Computed energy above the bulk, net spin moment per atom, electron affinity and ionisation energy of selected sheets that contain chlorine

This table gives energy above the bulk, net spin moment per atom, electron affinity and ionisation energy for 12 sheets that contain chlorine. None of these values are measured. They come from rev-vdW-DF2 calculations carried out in VASP.

```
crystal           form  energy above the bulk (J/m²)  net moment per atom (μB)  electron affinity (eV)  ionisation energy (eV)
ScFeCl6   single layer                         0.200                      0.62                     6.9                    7.52
MnCdCl4   single layer                         0.200                      0.83                     4.7                    6.56
TiCrCl6   single layer                         0.203                      0.50                     5.3                    5.43
MnGeCl6       2 layers                         0.206                      0.62                     5.6                    6.41
MnCl2     single layer                         0.207                      1.67                     4.9                    6.42
FeCl3     single layer                         0.212                      1.25                     7.0                    7.23
CuCl2     single layer                         0.213                      0.32                     6.6                    6.71
TiNiCl6   single layer                         0.220                      0.25                     5.8                    7.02
MoCl3         2 layers                         0.232                      0.25                     5.1                    5.46
Ni2BrCl3      2 layers                         0.233                      0.67                     5.7                    6.35
CoCl2     single layer                         0.236                      1.00                     6.3                    6.38
NiCl2         3 layers                         0.246                      0.67                     5.8                    6.64
```

- Although the ionisation energy of MnGeCl6 (6.41 eV) is close to that of MnCl2 (6.42 eV), their net spin moments per atom differ clearly, at 0.62 μB and 1.67 μB.
- Knowing the ionisation energy of a crystal in this table tells you little about its net spin moment per atom.
- If we separate out the 3 crystals that contain manganese, their mean net spin moment per atom comes to 1.04 μB, against 0.61 μB for the rest.